Band gap, volume per atom, formation energy and net spin moment per atom across crystals that contain oxygen

The following table collects calculated values of the band gap, volume per atom, formation energy and net spin moment per atom for 10 crystals that contain oxygen. Each value was obtained with PBEsol, as implemented in VASP.

```
crystal    structure  band gap (eV)  volume per atom (Å³)  formation energy (eV/atom)  net moment per atom (μB)
BaCaRu2O6     P4/mmm            0.0                  12.1                      -1.828                       0.3
FePO4         P3_121            1.2                  14.2                      -1.869                       0.8
LiMnO2           P-1            0.9                   9.0                      -1.924                       0.0
GdZnPO          R-3m            0.5                  16.4                      -1.924                       1.8
Mg2CuO3        P-3m1            0.0                   9.3                      -1.979                       0.2
BaHfFe2O6     P4/mmm            0.0                  10.5                      -2.066                       0.4
NbV3O8          Immm            0.0                  10.2                      -2.546                       0.3
Sr2NbRuO6       C2/m            0.0                  12.4                      -2.561                       0.1
TiVO4           Cmmm            0.0                  10.0                      -2.774                       0.2
Ti3VO8          Immm            0.0                  10.2                      -2.951                       0.1
```

- The table shows a tendency for the volume per atom to grow as the net spin moment per atom grows.
- NbV3O8 and Sr2NbRuO6 run against this tendency. NbV3O8 has the larger net spin moment per atom (0.3 μB against 0.1 μB), yet its volume per atom is smaller (10.2 Å³ against 12.4 Å³).
- The tendency is broken once more by Mg2CuO3 in comparison with Ti3VO8. Of the two, Mg2CuO3 shows the larger net spin moment per atom, 0.2 μB as opposed to 0.1 μB. Its volume per atom of 9.3 Å³ is smaller than that of Ti3VO8, which is 10.2 Å³.

These calculations say nothing about whether every crystal listed can be made. Some of the crystals exist only on paper.